Substitution energy and distance to the site's neighbours of point defects in crystals that contain tin

We consider 10 point defects in crystals that contain tin. Their substitution energy and distance to the site's neighbours were calculated at the PBE+D3(BJ) level with GPAW and are listed in the table.

| crystal | crystal structure | defect | substitution energy (eV) | mean distance to neighbours (Å) |
|---|---|---|---|---|
| ZrSnSe3S | P3m1 | P-doped, cell of 24 atoms | 2.34 | 2.57 |
| ZrSnO4 | P-3m1 | Cl-doped, cell of 24 atoms | 2.10 | 2.69 |
| MoSnS4 | P-6m2 | Bi-doped, cell of 24 atoms | 1.41 | 2.66 |
| HfSnSe2S2 | Pm | Ti-doped, cell of 24 atoms | 0.85 | 2.53 |
| Sn2SeS3 | P3m1 | Ga-doped, +1% biaxial strain in the (0001) plane, cell of 24 atoms | 0.75 | 2.53 |
| GeSnS4 | P3m1 | Ga-doped, cell of 24 atoms | 0.58 | 2.47 |
| ZrSnSe2S2 | P3m1 | Ga-doped, cell of 24 atoms | 0.45 | 2.51 |
| ZrSnSe4 | P2/m | Sb-doped, −3% biaxial strain in the (100) plane, cell of 24 atoms | 0.39 | 2.72 |
| SnSeS | Cm | Br-doped, cell of 24 atoms | −0.41 | 2.88 |
| SnS2 | CdI2 type | Hf-doped, cell of 27 atoms | −2.82 | 2.57 |

The data give no clear sign that the distance to the site's neighbours depends on the substitution energy. Taking only the 4 crystals that contain zirconium, the mean substitution energy comes to 1.32 eV. Over all other entries it is 0.06 eV.

Only neutral defects are considered, and the pure elements serve as the source and sink for the exchanged atoms.